Listing of maximum atomic spin moment, outward shift of the neighbours and maximum shift of a host atom for point defects in crystals that contain arsenic

We calculate maximum atomic spin moment, outward shift of the neighbours and maximum shift of a host atom for 9 point defects in crystals that contain arsenic with PBEsol, using VASP 6.6.1, and list them below.

| crystal | crystal structure | defect | max. spin moment of an atom (μB) | mean outward shift of neighbours (Å) | max. shift of a host atom (Å) |
|---|---|---|---|---|---|
| B2SbAs | R3m | Sb vacancy, cell of 27 atoms | 0.3 | -0.090 | 0.204 |
| AlFeAs2O6 | R3m | As-on-Fe antisite, cell of 40 atoms | 4.0 | 0.043 | 0.099 |
| AlGa2As3 | Imm2 | Al vacancy, cell of 29 atoms | 0.1 | -0.259 | 0.314 |
| LiMnAs | P4/nmm | Li-on-Mn antisite, cell of 24 atoms | 3.5 | 0.056 | 0.061 |
| Al2Ga5As7 | R3m | Ga vacancy (site 4 of 5), cell of 41 atoms | 0.1 | -0.254 | 0.309 |
| NiAs2O4 | P4_2/mbc | As vacancy, cell of 27 atoms | 1.6 | 0.079 | 0.312 |
| Al3SbAs2 | I-4m2 | Al-on-Sb antisite, cell of 30 atoms | 0.1 | -0.063 | 0.156 |
| CdCoAs | P4/nmm | As vacancy, cell of 23 atoms | 0.6 | 0.236 | 0.546 |
| Al6As5P | P3m1 | Al vacancy (site 6 of 6), cell of 47 atoms | 0.2 | -0.114 | 0.131 |

- Sorting by outward shift of the neighbours roughly sorts by maximum atomic spin moment too: the larger the outward shift of the neighbours, the larger the maximum atomic spin moment, on the whole.
- Exceptions exist, among them the As vacancy in CdCoAs and the As-on-Fe antisite in AlFeAs2O6. The outward shift of the neighbours of the As vacancy in CdCoAs is larger (0.236 Å versus 0.043 Å), while its maximum atomic spin moment is smaller (0.6 μB versus 4.0 μB).
- A further exception involves the Al-on-Sb antisite in Al3SbAs2 and the Al vacancy in Al6As5P. Of the two, the Al-on-Sb antisite in Al3SbAs2 has the larger outward shift of the neighbours (-0.063 Å versus -0.114 Å) and yet the smaller maximum atomic spin moment (0.1 μB versus 0.2 μB).